For 8 crystals of space group Pmm2, the degree of spin polarisation near the Fermi level, maximum atomic spin moment and density of states near the Fermi level were calculated with r2SCAN in the unnamed code. The results are given below. The calculations use geometries relaxed earlier with PBE. The column for mean atomic mass is derived from the formula of each crystal and involves no calculation.

| crystal | degree of spin polarisation (%) | mean atomic mass (u) | max. spin moment of an atom (μB) | DOS within 0.2 eV of the Fermi level (states/eV per atom) |
|---|---|---|---|---|
| Fe3Co5 | 56.90 | 57.78 | 3.011 | 0.610 |
| MnFeCo2Ni4 | 58.77 | 57.93 | 3.484 | 0.679 |
| Ni3Ru3P4 | 17.72 | 60.32 | 0.339 | 0.374 |
| CoNiGe2 | 42.16 | 65.72 | 0.801 | 0.325 |
| ScZr2V | 26.73 | 69.59 | 2.366 | 0.855 |
| MnFe2Pt | 53.73 | 90.43 | 3.725 | 0.633 |
| ScHf2V | 14.43 | 113.22 | 2.288 | 0.826 |
| CuAuPtRu | 3.81 | 139.17 | 1.183 | 0.831 |

There is an inverse tendency: where the mean atomic mass is higher, the degree of spin polarisation near the Fermi level is usually lower. The tendency does not hold for MnFe2Pt and Ni3Ru3P4. Although MnFe2Pt has a higher mean atomic mass (90.43 u against 60.32 u), its degree of spin polarisation near the Fermi level is higher (53.73 % against 17.72 %). MnFeCo2Ni4 shows the highest degree of spin polarisation near the Fermi level in the table (58.77 %). The lowest degree of spin polarisation near the Fermi level belongs to CuAuPtRu (3.81 %). Of the crystals listed, 3 contain iron. Their mean degree of spin polarisation near the Fermi level is 56.47 %, while the others average 20.97 %.